All entries in the table come from r2SCAN+D3(BJ) calculations in the unnamed code and give the refractive index, static permittivity and lattice parameter a of 10 crystals of space group R3.

| crystal | long-wavelength refractive index | static relative permittivity | a (Å) |
|---|---|---|---|
| NaLiTa2O6 | 1.926 | 15.59 | 5.269 |
| CaMgSn2O6 | 1.900 | 10.10 | 5.391 |
| TiZn2SnO6 | 2.198 | 18.72 | 5.179 |
| Mg2TiSnO6 | 2.009 | 13.82 | 5.149 |
| Sc3GaIn2N6 | 2.502 | 12.51 | 6.039 |
| YAl3O6 | 1.866 | 13.20 | 5.007 |
| AlGa4InP6 | 2.988 | 11.04 | 6.722 |
| Sc3Ga2InN6 | 2.483 | 12.41 | 5.926 |
| MgTiZnSnO6 | 2.098 | 16.50 | 5.166 |
| Sc2GaInO6 | 2.076 | 15.95 | 5.275 |

YAl3O6 sits at the bottom of the refractive index range with 1.866, and AlGa4InP6 at the top with 2.988. Across the table, a larger lattice parameter a and a higher refractive index generally occur together. The trend does not hold for CaMgSn2O6 and MgTiZnSnO6, among others: CaMgSn2O6 has the larger lattice parameter a of the two (5.391 Å against 5.166 Å) but a lower refractive index (1.900 against 2.098). For the 7 crystals that contain oxygen, the mean refractive index comes to 2.010. The other crystals average 2.658.